Using PBE in GPAW, we computed the band gap and maximum zone-centre phonon frequency without LO shift of 10 crystals of four elements. The table summarizes what came out. As a rule, PBE underestimates band gaps compared with measurement.

```
crystal                band gap (eV)  max. phonon at Γ, no LO shift (cm⁻¹)
NaLaSeO (R3m)                   2.08                                   296
Ga3InSb2As2 (Cmm2)              0.00                                   225
Sc2TaNbN4 (P-6m2)               0.00                                   667
InBPN (R3m)                     0.00                                   931
LiGaAsCl (I2_12_12_1)           1.21                                   319
CeCuAgGe2 (I-4m2)               0.00                                   252
MgInHC (P4/mmm)                 0.00                                   871
BaCaZr2O6 (Pmm2)                3.26                                   717
Cs2InAuBr6 (Fm-3m)              0.00                                   142
MgZn2HgO4 (P3m1)                0.00                                   558
```

The highest maximum zone-centre phonon frequency without LO shift in the table belongs to InBPN, and the lowest maximum zone-centre phonon frequency without LO shift belongs to Cs2InAuBr6. In this table, band gap and maximum zone-centre phonon frequency without LO shift show no clear relation to each other.